# Debye temperature, volume per atom and Poisson's ratio of crystals that contain tungsten, calculated values

The table lists the Debye temperature, volume per atom and Poisson's ratio of 10 crystals that contain tungsten, calculated with PET-OMat-S in UPET.

\begin{tabular}{lrrr}
\hline
crystal & elastic Debye temperature (K) & volume per atom (Å³) & Poisson's ratio \\
\hline
WMo3N4 (C2/m) & 682 & 10.1 & 0.2421 \\
WSiN2 (P3m1) & 613 & 10.6 & 0.2643 \\
NbWC2 (P4/mmm) & 564 & 10.9 & 0.2798 \\
RuWO5 (Pmma) & 564 & 11.8 & 0.2964 \\
Nb2CrWN2 (P4mm) & 533 & 12.0 & 0.2893 \\
Zn6WTeN8 (Pm) & 445 & 12.8 & 0.2903 \\
TiVW2N2 (C222) & 391 & 11.9 & 0.3357 \\
TiWGe (P-62m) & 345 & 15.9 & 0.3292 \\
CoCuW2 (P4/mmm) & 325 & 13.6 & 0.3410 \\
Ta7W (P2/m) & 198 & 18.0 & 0.4047 \\
\hline
\end{tabular}

In terms of Poisson's ratio, Ta7W (0.4047) and WMo3N4 (0.2421) mark the two ends of the range. As a rule, though not without exception, the crystals with a higher Debye temperature show a lower Poisson's ratio. The tendency does not hold for RuWO5 and Nb2CrWN2. Although RuWO5 has a higher Debye temperature (564 K, against 533 K for Nb2CrWN2), its Poisson's ratio of 0.2964 is higher than the 0.2893 of Nb2CrWN2. The 5 crystals that contain nitrogen have a mean Poisson's ratio of 0.2843, compared with 0.3302 for the rest.